# Crystals of space group Amm2: band gaps

For 6 crystals of space group Amm2 we compute the band gaps with r2SCAN, using GPAW, and collect the results in the table below. Before these calculations, we relax the crystal structures with LDA. The column of mean atomic masses follows from the formulas and owes nothing to the calculations.

| crystal | mean atomic mass (u) | band gap (eV) |
|---|---|---|
| Al4AsP3 | 34 | 1.638 |
| TaWMoAs3 | 114 | 0.000 |
| TaWMoP3 | 92 | 0.000 |
| ZrGeO3 | 42 | 2.753 |
| WMoSi2Ge2 | 80 | 0.000 |
| SrZrO3 | 45 | 4.149 |

If we separate the 3 crystals that contain molybdenum from the rest, their mean band gap is 0.000 eV, against 2.847 eV for the remainder. The mean atomic mass and the band gap largely run against each other: where the mean atomic mass is higher, the band gap is usually smaller. One exception concerns SrZrO3 and Al4AsP3: SrZrO3 has the higher mean atomic mass, 45 u compared with 34 u, but its band gap, 4.149 eV, is larger than the 1.638 eV of Al4AsP3.